Overview of the lattice parameter a, maximum zone-centre phonon frequency without LO shift, transverse speed of sound and elastic constant C44 of crystals of space group P4/nmm that contain bismuth

I computed the lattice parameter a, maximum zone-centre phonon frequency without LO shift, transverse speed of sound and elastic constant C44 of 9 crystals of space group P4/nmm that contain bismuth at the PBEsol level with VASP 6.6.1, and the table below summarizes the values.

| crystal | a (Å) | max. phonon at Γ, no LO shift (cm⁻¹) | transverse speed of sound (km/s) | C44 (GPa) |
|---|---|---|---|---|
| NbSiBi | 3.7007 | 364.4 | 3.0 | 102.4 |
| TaSiBi | 3.7132 | 353.9 | 2.6 | 98.3 |
| NaMgBi | 4.6853 | 261.0 | 1.7 | 10.8 |
| RbZnBi | 4.7911 | 151.0 | 1.3 | 7.7 |
| KMgBi | 4.8701 | 249.0 | 1.7 | 10.0 |
| KCdBi | 4.8745 | 130.6 | 1.3 | 7.9 |
| CsZnBi | 4.8764 | 149.1 | 1.2 | 5.9 |
| RbMgBi | 4.9368 | 242.4 | 1.6 | 9.2 |
| CsMgBi | 4.9948 | 236.9 | 1.4 | 7.1 |

I obtain the highest maximum zone-centre phonon frequency without LO shift for NbSiBi, with 364.4 cm⁻¹, and the lowest for KCdBi, with 130.6 cm⁻¹. Looking at the maximum zone-centre phonon frequencies without LO shift and transverse speeds of sound together, a higher maximum zone-centre phonon frequency without LO shift is mostly accompanied by a higher transverse speed of sound. The tendency does not hold for CsZnBi and KCdBi. The maximum zone-centre phonon frequency without LO shift of CsZnBi is higher (149.1 cm⁻¹, against 130.6 cm⁻¹ for KCdBi). Its transverse speed of sound is lower (1.2 km/s, against 1.3 km/s). The maximum zone-centre phonon frequency without LO shift falls steadily as one element is replaced by the next heavier member of its group (NaMgBi 261.0 cm⁻¹, KMgBi 249.0 cm⁻¹, RbMgBi 242.4 cm⁻¹, CsMgBi 236.9 cm⁻¹).